# Calculated minimum direct gap and effective electron mass for crystals that contain yttrium

For 10 crystals that contain yttrium, minimum direct gap and effective electron mass were calculated with PBE, using SIESTA. The table gives the results. Geometries were taken from r2SCAN relaxations done before these calculations. The mean atomic mass is not a calculated result. It follows from the formula.

| crystal | minimum direct gap (eV) | electron mass (mₑ) | mean atomic mass (u) |
|---|---|---|---|
| LuYSi2O7 (C2) | 4.859 | 0.51 | 39.28 |
| LaYO3 (P3m1) | 4.428 | 1.02 | 55.16 |
| La3YO6 (Cm) | 3.968 | 1.32 | 60.16 |
| KYHf2O6 (P4/mmm) | 3.386 | 0.50 | 58.10 |
| Y2HfTiO7 (Cm) | 2.777 | 2.30 | 46.92 |
| YAl2BiO6 (P-3m1) | 2.485 | 0.44 | 44.78 |
| YNbO4 (Cmmm) | 2.356 | 0.82 | 40.97 |
| YGa2BN4 (P3m1) | 1.797 | 0.22 | 36.90 |
| YZrNO2 (Pmma) | 1.103 | 0.43 | 45.23 |
| YScIn2N4 (P4mm) | 0.630 | 0.30 | 52.44 |

The minimum direct gap ranges from 0.630 eV for YScIn2N4 to 4.859 eV for LuYSi2O7. Mostly, the effective electron mass is larger in crystals whose minimum direct gap is larger. The tendency does not always hold. For LuYSi2O7, the minimum direct gap is larger than for Y2HfTiO7 (4.859 eV against 2.777 eV), and still its effective electron mass is smaller (0.51 mₑ against 2.30 mₑ). Split the table into the 3 crystals that contain nitrogen and the rest. The mean minimum direct gap is 1.177 eV in the first group and 3.466 eV in the second.